### Computed outward shift of the neighbours and maximum shift of a host atom of point defects in crystals that contain gallium

This table gives computed outward shift of the neighbours and maximum shift of a host atom for 11 point defects in crystals that contain gallium. The calculations used PBE+D3(BJ) as implemented in GPAW 26.7.0.

| crystal | crystal structure | defect | mean outward shift of neighbours (Å) | max. shift of a host atom (Å) |
|---|---|---|---|---|
| GaInTe2 | P-6m2 | In-on-Te antisite (next to 3 Ga), cell of 32 atoms | -0.1 | 0.153 |
| GaP | zinc blende | Ga vacancy, cell of 31 atoms | -0.2 | 0.186 |
| GaTlGe2Te2 | R3m | Ge-on-Tl antisite, cell of 24 atoms | -0.1 | 0.199 |
| Ga3Se2S | Cm | S vacancy (site 1 of 2), cell of 35 atoms | -0.2 | 0.418 |
| Ga8Se7S | P3m1 | S-on-Ga antisite (site 8 of 8), cell of 48 atoms | 0.2 | 0.460 |
| GaIn3Se4 | P3m1 | Ga vacancy (site 2 of 2), cell of 47 atoms | -0.6 | 1.234 |
| Ga2In2Se3S | P3m1 | In vacancy (site 2 of 2), cell of 31 atoms | -0.8 | 1.322 |
| GaIn3TeSe3 | P3m1 | In vacancy (site 2 of 3), cell of 31 atoms | -0.7 | 1.328 |
| Ga2TeSe | P-3m1 | Ga vacancy (next to 1 Ga and 3 Te), cell of 31 atoms | -0.3 | 1.391 |
| Ga4In4Se5S3 | Pm | In vacancy (next to 1 Ga and 3 Se), cell of 31 atoms | -0.4 | 1.428 |
| GaSe | P6_3/mmc | Ga vacancy, cell of 31 atoms | -0.6 | 1.673 |

At 1.673 Å, the Ga vacancy in GaSe shows the largest maximum shift of a host atom of the set. The In-on-Te antisite in GaInTe2 shows the smallest, with 0.153 Å. A larger maximum shift of a host atom usually goes with a smaller outward shift of the neighbours in this set. The trend does not hold for the S-on-Ga antisite in Ga8Se7S and the Ga vacancy in GaP. The S-on-Ga antisite in Ga8Se7S has a maximum shift of a host atom of 0.460 Å, which is larger than the 0.186 Å of the Ga vacancy in GaP. Its outward shift of the neighbours of 0.2 Å is still larger than the -0.2 Å of the Ga vacancy in GaP. The comparison of the In vacancy in Ga4In4Se5S3 with the In vacancy in Ga2In2Se3S gives another counterexample. For the In vacancy in Ga4In4Se5S3, the maximum shift of a host atom is 1.428 Å, and for the In vacancy in Ga2In2Se3S, it is 1.322 Å. Despite the larger maximum shift of a host atom, the In vacancy in Ga4In4Se5S3 has an outward shift of the neighbours of -0.4 Å, which is larger than the -0.8 Å of the In vacancy in Ga2In2Se3S. For the 8 crystals that contain selenium, the maximum shift of a host atom averages 1.157 Å. For the others, it averages 0.179 Å.